## Crystals that contain chlorine: net spin moment per atom and band gap

This entry lists 8 crystals that contain chlorine together with their net spin moment per atom and band gap, which I obtained from vdW-DF-C09 calculations in SIESTA. The column with mean atomic mass is taken from the formula, not from any calculation.

| crystal | net moment per atom (μB) | band gap (eV) | mean atomic mass (u) |
|---|---|---|---|
| CrClO (Pmmn) | 1.0 | 0.50 | 34 |
| TiCl3 (P-31m) | 0.2 | 0.00 | 39 |
| CrCl3 (R-3) | 0.8 | 1.57 | 40 |
| MnCl2 (R-3m) | 1.7 | 1.39 | 42 |
| NiCl2 (R-3m) | 0.7 | 0.75 | 43 |
| VBrClO (Imm2) | 0.2 | 0.00 | 46 |
| Cs2MnTlCl6 (Fm-3m) | 0.4 | 0.00 | 74 |
| BaMnAsCl (Cm) | 0.0 | 0.48 | 76 |

There is a tendency for the net spin moment per atom to be larger in crystals whose band gap is larger, but it does not hold for every pair. Compare BaMnAsCl with Cs2MnTlCl6: the first has the larger band gap (0.48 eV against 0.00 eV) and still the smaller net spin moment per atom (0.0 μB against 0.4 μB).